Listed below are the mean nearest-neighbour distance and surface energy of 13 films with (111) faces. The numbers come from calculations with PET-OMat-S as the method and UPET as the code.

```
crystal,crystal structure,film,mean nearest-neighbour distance (Å),surface energy (J/m²)
FeNi3(111),Cu3Au type,6.0 Å,2.47,2.11
LiZn(111),Fd-3m,10.7 Å,2.60,0.65
Pd(111),fcc,20.1 Å,2.78,1.27
CoSi2(111),fluorite,6.1 Å,2.29,1.28
Cu2O(111),Pn-3m,7.3 Å,1.85,0.83
PbF2(111),fluorite,10.2 Å,2.52,0.22
Fe(111),bcc,4.9 Å,2.38,2.76
Ni3Pt(111),Cu3Au type,8.3 Å,2.54,1.83
Be2B(111),antifluorite,13.2 Å,1.95,1.47
TiPt3(111),Cu3Au type,11.3 Å,2.71,1.61
IrSi2(111),fluorite,6.6 Å,2.43,0.95
YB6(111),Pm-3m,11.7 Å,1.80,1.43
VPt3(111),Cu3Au type,4.5 Å,2.58,1.47
```

Between the mean nearest-neighbour distance and the surface energy, no consistent trend can be seen here.